## Calculated maximum gap near the Fermi level and defect formation energy for point defects in crystals that contain oxygen

The 9 point defects in crystals that contain oxygen in the table below are compared by their maximum gap near the Fermi level and defect formation energy. Every entry is a calculated value, obtained with PBE+D3(BJ) as implemented in VASP 6.6.1.

```
crystal     crystal structure                                                                  defect  max. gap near the Fermi level (eV)  defect formation energy (eV)
Ge2CO2                  I-4m2                                      Ge-on-C antisite, cell of 25 atoms                                0.36                          3.02
WMoO4                   P-6m2                                      Mo-on-W antisite, cell of 24 atoms                                0.49                         -0.05
SbOF                     Pnma                                             O vacancy, cell of 23 atoms                                1.54                          4.00
MgZn2Sn3O6                 Pm                                        O interstitial, cell of 25 atoms                                1.23                         -2.99
MgPbO2                   P4mm                                            Pb vacancy, cell of 31 atoms                                0.77                          2.74
HgO                    P3_221  O vacancy, −0.75% biaxial strain in the (0001) plane, cell of 23 atoms                                1.44                          0.48
V2O5                   P2_1/m                                        O interstitial, cell of 29 atoms                                0.77                          0.98
Te6Br2O11                Cmcm                               O vacancy (site 1 of 4), cell of 37 atoms                                1.87                          2.67
NiO2                    P-3m1                                        F interstitial, cell of 28 atoms                                0.48                          1.75
```

The spread in maximum gap near the Fermi level is bounded by the Ge-on-C antisite in Ge2CO2, at 0.36 eV, and the O vacancy in Te6Br2O11, at 1.87 eV. No consistent connection between maximum gap near the Fermi level and defect formation energy can be read from these values.